# Log entry: electron affinity, minimum direct gap and ionisation energy of films that contain hafnium

Here are electron affinity, minimum direct gap and ionisation energy for 15 films that contain hafnium. All values come from LDA calculations run in GPAW. Before these calculations, all structures had been relaxed with PBEsol.

```json
[
  {"crystal": "Zr2Hf3O10(100)", "crystal structure": "–", "film": "9 Å, Zr at the surface", "electron affinity (eV)": 2.6, "minimum direct gap (eV)": 2.88, "ionisation energy (eV)": 5.480},
  {"crystal": "Hf3Sn3Te2S10(110)", "crystal structure": "–", "film": "8 Å, Te at the surface", "electron affinity (eV)": 5.5, "minimum direct gap (eV)": 0.26, "ionisation energy (eV)": 5.804},
  {"crystal": "Hf3Sn3Se2S10(110)", "crystal structure": "–", "film": "8 Å, Se at the surface", "electron affinity (eV)": 5.6, "minimum direct gap (eV)": 0.66, "ionisation energy (eV)": 6.234},
  {"crystal": "ZrHfSeO3(010)", "crystal structure": "–", "film": "10 Å, Se at the surface", "electron affinity (eV)": 4.8, "minimum direct gap (eV)": 2.11, "ionisation energy (eV)": 6.639},
  {"crystal": "Hf3Sn3S10O2(110)", "crystal structure": "–", "film": "8 Å, O at the surface", "electron affinity (eV)": 5.4, "minimum direct gap (eV)": 0.69, "ionisation energy (eV)": 6.099},
  {"crystal": "Zr3Hf2O10(001)", "crystal structure": "–", "film": "8 Å, Hf at the surface", "electron affinity (eV)": 2.6, "minimum direct gap (eV)": 3.14, "ionisation energy (eV)": 5.662},
  {"crystal": "HfSO(001)", "crystal structure": "P2_13", "film": "5.6 Å", "electron affinity (eV)": 3.5, "minimum direct gap (eV)": 2.60, "ionisation energy (eV)": 6.060},
  {"crystal": "HfSnS3(010)", "crystal structure": "Pnma", "film": "3.7 Å", "electron affinity (eV)": 4.5, "minimum direct gap (eV)": 1.96, "ionisation energy (eV)": 6.369},
  {"crystal": "HfTiO4(100)", "crystal structure": "C2/m", "film": "15.1 Å", "electron affinity (eV)": 4.3, "minimum direct gap (eV)": 2.31, "ionisation energy (eV)": 6.317},
  {"crystal": "HfO2(010)", "crystal structure": "P2_12_12", "film": "10.3 Å", "electron affinity (eV)": 2.1, "minimum direct gap (eV)": 2.53, "ionisation energy (eV)": 4.569},
  {"crystal": "HfSnS4(110)", "crystal structure": "–", "film": "8 Å, S at the surface", "electron affinity (eV)": 5.5, "minimum direct gap (eV)": 0.82, "ionisation energy (eV)": 6.367},
  {"crystal": "Zr4HfO10(100)", "crystal structure": "I4/m", "film": "8.0 Å", "electron affinity (eV)": 3.6, "minimum direct gap (eV)": 0.79, "ionisation energy (eV)": 4.388},
  {"crystal": "ZrHfO4(010)", "crystal structure": "–", "film": "10 Å, O at the surface", "electron affinity (eV)": 4.0, "minimum direct gap (eV)": 3.42, "ionisation energy (eV)": 7.395},
  {"crystal": "ZrHfSO3(010)", "crystal structure": "–", "film": "10 Å, S at the surface", "electron affinity (eV)": 4.9, "minimum direct gap (eV)": 2.31, "ionisation energy (eV)": 7.168},
  {"crystal": "Hf3Sn2O10(100)", "crystal structure": "–", "film": "9 Å, Sn at the surface", "electron affinity (eV)": 5.5, "minimum direct gap (eV)": 0.66, "ionisation energy (eV)": 5.902}
]
```

- On the whole, crystals with a larger minimum direct gap have a smaller electron affinity, though not every pair follows this.
- Not every pair follows it. For ZrHfSO3(010) the minimum direct gap is 2.31 eV and for Zr4HfO10(100) it is 0.79 eV, but the electron affinity of ZrHfSO3(010) (4.9 eV) is larger than that of Zr4HfO10(100) (3.6 eV).
- Mean minimum direct gap: 0.84 eV for the 6 crystals that contain tin, 2.45 eV for all others.